Point defects in crystals that contain nitrogen: distance to the site's neighbours, substitution energy and change in volume per atom

The table below lists the distance to the site's neighbours, substitution energy and change in volume per atom of 18 point defects in crystals that contain nitrogen, all of which I calculated with SevenNet-l3i5 in SevenNet 0.13.0.

```
crystal     crystal structure                      defect  mean distance to neighbours (Å)  substitution energy (eV)  change in volume (%)
Ga5InN6                    Cm  Sb-doped, cell of 36 atoms                           2.5194                      6.47                  6.60
Hf2TiN3                I4/mmm  Sn-doped, cell of 30 atoms                           2.3664                      5.98                  1.87
Si3N4                    P31c  Sb-doped, cell of 28 atoms                           2.0012                      5.67                  4.65
Ta3Al3N8                 R-3m   C-doped, cell of 28 atoms                           2.0867                      3.83                  0.76
GaN                  wurtzite  Co-doped, cell of 36 atoms                           1.9862                      3.26                  0.04
Zr3N4                   Fd-3m  Si-doped, cell of 28 atoms                           2.7248                      3.17                  2.01
YSc4GaN6                 P2/m   C-doped, cell of 24 atoms                           2.2868                      2.98                  1.20
Ta3CN2                     Cm   P-doped, cell of 36 atoms                           2.4078                      2.69                  2.55
Zr3Hf2NbN6               P3m1   W-doped, cell of 48 atoms                           2.1914                      2.67                  0.00
AlIn3N4                 P-43m  Ge-doped, cell of 32 atoms                           1.9211                      2.32                  0.59
Ti2NbN3                I4/mmm   W-doped, cell of 30 atoms                           2.1312                      2.09                 -0.57
HfN                 rock salt   S-doped, cell of 54 atoms                           2.4279                      1.87                  1.35
Ge2SnN4                  Imma   C-doped, cell of 28 atoms                           2.0482                      1.85                  0.27
YGa2N3                   P3m1  Mn-doped, cell of 24 atoms                           2.0414                      0.98                  0.33
AlBN2                   P-4m2  Si-doped, cell of 32 atoms                           1.7585                      0.46                 -0.72
TaNbN2                   Imm2  Hf-doped, cell of 36 atoms                           2.2395                     -0.81                  0.42
InAlN2                     Cm   O-doped, cell of 36 atoms                           2.0999                     -2.38                  0.23
ZnSiN2                   P3m1  Al-doped, cell of 36 atoms                           1.8816                     -2.90                 -0.84
```

I see a general tendency for the change in volume per atom to be larger in crystals whose substitution energy is higher. Co-doped GaN has a higher substitution energy than S-doped HfN (3.26 eV against 1.87 eV), yet its change in volume per atom is smaller: 0.04 % against 1.35 %. I find the highest substitution energy for Sb-doped Ga5InN6 and the lowest for Al-doped ZnSiN2, at 6.47 eV and -2.90 eV respectively.